Below are 8 crystals of space group Pm-3m. The columns give their volume per atom and density. These values come from LDA calculations in VASP 6.6.1. Mean atomic mass is taken from the formula. It is not part of the computed results.

```
crystal  volume per atom (Å³)  mean atomic mass (u)  density (g/cm³)
Na3TeH                  19.62                  39.5              3.3
Pb                      31.01                 207.2             11.1
Ge                      18.57                  72.6              6.5
MgNi3C                  10.39                  42.5              6.8
Mo                      16.81                  96.0              9.5
Na3SbH                  19.95                  38.3              3.2
Tc                      15.42                  97.0             10.4
Al                      19.31                  27.0              2.3
```

The mean atomic mass mostly grows with the density. A few crystals may break this pattern. An exception: MgNi3C has a density of 6.8 g/cm³, above the 6.5 g/cm³ of Ge. Its mean atomic mass, 42.5 u, is lower than the 72.6 u of Ge. Why is Ge less dense than MgNi3C despite its heavier atoms? The answer is the volume per atom. It is 18.57 Å³ for Ge and 10.39 Å³ for MgNi3C. Density is the mean atomic mass over this volume. The volume difference is the whole reason. The density ranges from 2.3 g/cm³ to 11.1 g/cm³. The low end is Al. The high end is Pb.